# Density of states near the Fermi level and work function of films that contain hafnium

The table below lists the density of states near the Fermi level and work function of 13 films that contain hafnium, all calculated with vdW-DF-C09 in SIESTA. The structures themselves come from an earlier relaxation with PBEsol.

```
crystal          crystal structure                     film  DOS within 0.2 eV of the Fermi level (states/eV per atom)  work function (eV)
HfMoN2(11-20)                P-6m2                    5.9 Å                                                      0.904               3.746
ZrHfN2(11-20)                P-6m2                    9.4 Å                                                      0.497               3.319
HfGa2(001)                I4_1/amd                   12.6 Å                                                      0.310               3.862
HfSn2(0001)                      –  13 Å, Sn at the surface                                                      0.559               3.900
ZrHfAs4(100)                Pmn2_1                    5.5 Å                                                      0.428               4.514
HfN(10-10)               NiAs type                   10.8 Å                                                      0.369               3.245
Hf5Sn6Sb4(0001)                  –  13 Å, Sb at the surface                                                      0.688               4.165
HfNb2CN2(10-10)              P-3m1                    5.5 Å                                                      0.481               3.951
Hf5Sn6Pb4(0001)                  –  13 Å, Pb at the surface                                                      0.666               3.861
Zr2HfN3(10-10)                   –   8 Å, Hf at the surface                                                      0.361               3.176
Hf5In4Sn6(0001)                  –  13 Å, In at the surface                                                      0.615               3.697
Hf4Al2CN(11-20)              P-3m1                    8.0 Å                                                      0.605               2.911
HfTiSi4(010)                  Amm2                    5.4 Å                                                      0.813               4.351
```

Looking at density of states near the Fermi level alone, HfMoN2(11-20) leads with 0.904 states/eV per atom, and HfGa2(001) trails with 0.310 states/eV per atom. As for work function and density of states near the Fermi level, the table gives no sign that one tracks the other. Although HfGa2(001) and HfSn2(0001) share nearly the same work function (3.862 eV and 3.900 eV), they differ clearly in density of states near the Fermi level, with 0.310 states/eV per atom and 0.559 states/eV per atom.